## Summary of density, maximum zone-centre phonon frequency without LO shift and Debye temperature across crystals that contain iron

For 9 crystals that contain iron, the table lists density, maximum zone-centre phonon frequency without LO shift and Debye temperature. These are calculated values, obtained with MEAM in LAMMPS.

| crystal | density (g/cm³) | max. phonon at Γ, no LO shift (cm⁻¹) | elastic Debye temperature (K) |
|---|---|---|---|
| Mn3Fe9Co4 (Pmmm) | 7.99 | 297 | 456 |
| MnFeNi6 (P4/mmm) | 8.53 | 309 | 458 |
| MnFe2Co2 (Fmm2) | 8.19 | 296 | 412 |
| MnFeNi6 (Pmm2) | 8.50 | 290 | 440 |
| MnFe2Co (P4mm) | 8.05 | 278 | 417 |
| Mn3Fe5 (Im-3m) | 7.72 | 269 | 462 |
| Fe2CoNi (Imm2) | 8.33 | 305 | 434 |
| MnFeCo6 (Fm-3m) | 8.57 | 304 | 453 |
| MnFeCoNi (P2/m) | 8.25 | 285 | 415 |

There is a general tendency for the density to be higher where the maximum zone-centre phonon frequency without LO shift is higher. Take Mn3Fe9Co4 and MnFeCoNi, which do not fit: the maximum zone-centre phonon frequency without LO shift of Mn3Fe9Co4 is higher (297 cm⁻¹, against 285 cm⁻¹ for MnFeCoNi), whilst its density is lower (7.99 g/cm³, against 8.25 g/cm³). The maximum zone-centre phonon frequency without LO shift is highest for MnFeNi6 (P4/mmm), at 309 cm⁻¹, and lowest for Mn3Fe5, at 269 cm⁻¹.